# Crystals of space group Fm-3m: calculated minimum optical phonon frequency, shear modulus and elastic constant C44

The table lists the minimum optical phonon frequency, shear modulus and elastic constant C44 of 11 crystals of space group Fm-3m. We calculate all values with MACE-MPA-0 in MACE.

\begin{tabular}{lrrr}
\hline
crystal & min. optical phonon at Γ (cm⁻¹) & shear modulus (GPa) & C44 (GPa) \\
\hline
Ba2ZrPbO6 & -110.38 & 66.7 & 61.60 \\
LaYSc2O6 & -309.31 & 91.6 & 71.04 \\
Co21Ni2B6 & 87.31 & 96.9 & 102.99 \\
CsLaTa2O6 & -97.33 & 63.8 & 42.60 \\
Sr2ZrPbO6 & -189.93 & 65.9 & 53.26 \\
SrCaZr2O6 & -210.31 & 84.5 & 65.73 \\
AlFe6SnC2 & 81.09 & 109.4 & 97.62 \\
Sc6Al2O & 73.58 & 44.9 & 59.39 \\
SrCaRu2O6 & -230.01 & 51.9 & 54.25 \\
K2HfRuO6 & 143.84 & 82.9 & 64.60 \\
Ba2ZrNbO6 & 92.86 & 75.5 & 64.54 \\
\hline
\end{tabular}

We find no clear trend linking the elastic constant C44 to the minimum optical phonon frequency across these crystals. Although the elastic constant C44 of SrCaZr2O6 (65.73 GPa) is close to that of Ba2ZrNbO6 (64.54 GPa), their minimum optical phonon frequency differs clearly, at -210.31 cm⁻¹ and 92.86 cm⁻¹. Averaged over the 3 crystals that contain strontium, the minimum optical phonon frequency is -210.08 cm⁻¹. The other crystals give a mean of -4.79 cm⁻¹. The highest minimum optical phonon frequency belongs to K2HfRuO6 (143.84 cm⁻¹) and the lowest minimum optical phonon frequency to LaYSc2O6 (-309.31 cm⁻¹).

In this table, a negative frequency denotes an imaginary mode, and an imaginary mode shows that the structure is not stable in this form.